Volume per atom and minimum direct gap of crystals of space group Pm

What follows is a table of volume per atom and minimum direct gap for 14 crystals of space group Pm, computed with LDA in GPAW 26.7.0.

| crystal | volume per atom (Å³) | minimum direct gap (eV) |
|---|---|---|
| KNaH4N2 | 10.64 | 1.94 |
| Si2GeN4 | 10.97 | 3.91 |
| TaVO5 | 11.87 | 1.24 |
| Ge3Sn3N8 | 13.78 | 0.89 |
| WMoS4 | 16.96 | 1.60 |
| Na2TeH2O | 17.36 | 1.66 |
| HfPtSe2S2 | 20.28 | 0.63 |
| Al2Ga2AsP3 | 20.62 | 1.31 |
| Al3InP4 | 21.12 | 1.62 |
| Al3GaAs3P | 21.76 | 1.25 |
| Al2Ga2As3P | 21.76 | 1.30 |
| Al3InAs4 | 23.48 | 1.20 |
| Ga2Sb2As3P | 25.01 | 0.77 |
| Ba4ICl7 | 28.44 | 3.90 |

There's no obvious connection between minimum direct gap and volume per atom in these numbers.